Listed are 14 crystals of space group R-3m together with their density, mean nearest-neighbour distance and formation energy. The numbers come from calculations with SevenNet-0, run in SevenNet.

| crystal | density (g/cm³) | mean nearest-neighbour distance (Å) | formation energy (eV/atom) |
|---|---|---|---|
| RhRu | 12.06 | 2.69 | 0.0466 |
| Ni3Cu | 9.03 | 2.48 | 0.0287 |
| Nb7Ni6 | 8.70 | 2.56 | -0.2043 |
| CuAuO2 | 8.66 | 1.92 | -0.0622 |
| Fe3Co2 | 8.41 | 2.42 | -0.0577 |
| Al2Mo5 | 8.10 | 2.70 | -0.1239 |
| NaTaN2 | 7.87 | 2.22 | -0.9505 |
| TiNbC2 | 6.32 | 2.20 | -0.7511 |
| GaCuO2 | 6.05 | 1.90 | -1.3598 |
| AlGa | 4.61 | 2.87 | 0.0088 |
| KAsO2 | 4.20 | 2.33 | -1.0464 |
| LiAgCl2 | 3.90 | 2.66 | -1.1728 |
| Na5CuSb2 | 3.32 | 2.93 | -0.3525 |
| Na4LiF5 | 2.68 | 2.28 | -2.7283 |

Crystals with a higher formation energy tend to have a higher density as well, though the trend has exceptions. AlGa runs against this trend. Its formation energy is higher than that of Nb7Ni6 (0.0088 eV/atom against -0.2043 eV/atom), yet its density is lower (4.61 g/cm³ against 8.70 g/cm³).